# Table of net spin moment per atom and density of states near the Fermi level for films that contain manganese

This data set lists the net spin moment per atom and density of states near the Fermi level of 8 films that contain manganese, all calculated with LDA (VWN) in FLEUR MaX-R8.1. Structural relaxation was done in a separate, earlier step with PBE, and the values here were computed on the resulting structures.

| crystal | crystal structure | film | net moment per atom (μB) | DOS within 0.2 eV of the Fermi level (states/eV per atom) |
|---|---|---|---|---|
| MnCu5(001) | P2/m | 12.7 Å | 0.6 | 0.48 |
| MnSb4(110) | – | 8 Å, Sb at the surface | 0.7 | 0.59 |
| MnBiSb3(110) | – | 8 Å, Bi at the surface | 0.7 | 0.66 |
| MnP(100) | – | 8 Å, P at the surface | 0.9 | 0.87 |
| MnAlAu2(110) | Heusler | 9.0 Å | 1.0 | 0.50 |
| MnPt3(111) | Cu3Au type | 6.8 Å | 1.1 | 1.17 |
| Mn3P2Te(100) | – | 8 Å, Te at the surface | 1.1 | 0.80 |
| MnFeNi2(110) | Pmmm | 8.3 Å | 1.9 | 0.88 |

The density of states near the Fermi level ranges from 0.48 states/eV per atom for MnCu5(001) up to 1.17 states/eV per atom for MnPt3(111). Across the table, crystals with a higher density of states near the Fermi level tend to have a larger net spin moment per atom as well, although the trend is not strict.

An example that runs the other way is MnBiSb3(110), whose density of states near the Fermi level of 0.66 states/eV per atom is higher than the 0.50 states/eV per atom of MnAlAu2(110), while its net spin moment per atom, 0.7 μB, is smaller than the 1.0 μB found for MnAlAu2(110). With densities of states near the Fermi level of 0.87 states/eV per atom and 0.88 states/eV per atom, MnP(100) and MnFeNi2(110) are almost alike in this respect, yet their net spin moments per atom differ clearly, at 0.9 μB and 1.9 μB.